Results for crystals that contain oxygen: shear modulus and effective hole mass

We calculated the shear modulus and effective hole mass of 12 crystals that contain oxygen with r2SCAN, using the unnamed code, and collected the results in this table.

| crystal | structure | shear modulus (GPa) | hole mass (mₑ) |
|---|---|---|---|
| ScTaPb2O6 | Amm2 | 53.62 | 0.61 |
| LaNbSi2O8 | I-4m2 | 67.54 | 1.30 |
| SrMnWO6 | P312 | 49.74 | 1.87 |
| ScAl2InO6 | R3 | 108.17 | 2.01 |
| Al3InO6 | R3 | 123.90 | 2.13 |
| Nb2O5 | Pmmn | 55.84 | 2.14 |
| ScGaSi2O7 | C2 | 77.69 | 2.16 |
| Li2NbSbO6 | R-3 | 108.48 | 2.22 |
| ZrCdO3 | R3c | 71.61 | 2.40 |
| Si2N2O | Cmc2_1 | 101.89 | 2.44 |
| SnO2 | I4_1/amd | 55.49 | 3.29 |
| AlPO4 | I-4 | 22.91 | 4.39 |

The highest shear modulus in the table belongs to Al3InO6, at 123.90 GPa, and the lowest shear modulus belongs to AlPO4, at 22.91 GPa. In this table, the effective hole mass and the shear modulus don't seem to be related in any clear way.